The table lists 20 point defects in crystals that contain molybdenum. For each one it gives the distance to the site's neighbours and change in volume per atom. All values were calculated with SevenNet-l3i5+D3(BJ) in SevenNet.

| crystal | crystal structure | defect | mean distance to neighbours (Å) | change in volume (%) |
|---|---|---|---|---|
| MoSnS4 | P-6m2 | Bi-doped, cell of 24 atoms | 2.64 | 2.04 |
| Mo2TeS3 | P3m1 | Bi-doped, cell of 24 atoms | 3.10 | 0.57 |
| Mo4Te3Se5 | P3m1 | Sb-doped, cell of 36 atoms | 2.72 | -0.14 |
| WMoS4 | R3m | Cr-doped, cell of 24 atoms | 2.32 | -1.02 |
| WMoSe2S2 | P3m1 | Sb-doped, cell of 24 atoms | 2.73 | 1.30 |
| MoS2 | P6_3/mmc | Br-doped, +0.75% biaxial strain in the (0001) plane, cell of 24 atoms | 2.57 | 0.94 |
| WMo3Se5S3 | P3m1 | 6.67% As | 2.54 | -0.21 |
| W3MoTe2Se6 | Pmm2 | I-doped, cell of 24 atoms | 2.71 | 0.70 |
| WMoTeS3 | P3m1 | Re-doped, cell of 24 atoms | 2.53 | -0.02 |
| MoSeS | P3m1 | 8.33% As | 2.54 | 0.15 |
| MoSe2 | P6_3/mmc | S-doped, cell of 24 atoms | 2.43 | -0.92 |
| Mo2Te3Se | P3m1 | Bi-doped, cell of 24 atoms | 2.76 | 1.80 |
| WMo3Se4S4 | R3m | Sb-doped, cell of 24 atoms | 2.71 | 1.20 |
| MoTeSe | P6_3mc | Cl-doped, +1% biaxial strain in the (0001) plane, cell of 24 atoms | 2.55 | 0.07 |
| Mo2Se3S | P-6m2 | P-doped, cell of 36 atoms | 2.43 | 0.19 |
| Mo2TeSe3 | Pmm2 | 8.33% As | 2.55 | -0.60 |
| W2Mo2Se3S5 | P3m1 | Cl-doped, cell of 36 atoms | 2.49 | 0.17 |
| WMoTeSe3 | P3m1 | Bi-doped, cell of 24 atoms | 2.81 | 3.17 |
| Mo4TeS7 | Pm | 12.5% Re | 2.48 | 0.04 |
| WMoSe4 | P-3m1 | In-doped, cell of 36 atoms | 2.70 | 2.38 |

Compare the change in volume per atom and distance to the site's neighbours columns. Mostly, where the change in volume per atom is larger, the distance to the site's neighbours is larger too. Take P-doped Mo2Se3S and Mo2TeSe3 with 8.33% As. The change in volume per atom of P-doped Mo2Se3S is larger (0.19 % vs. -0.60 %), but its distance to the site's neighbours is smaller (2.43 Å vs. 2.55 Å). This goes against the trend.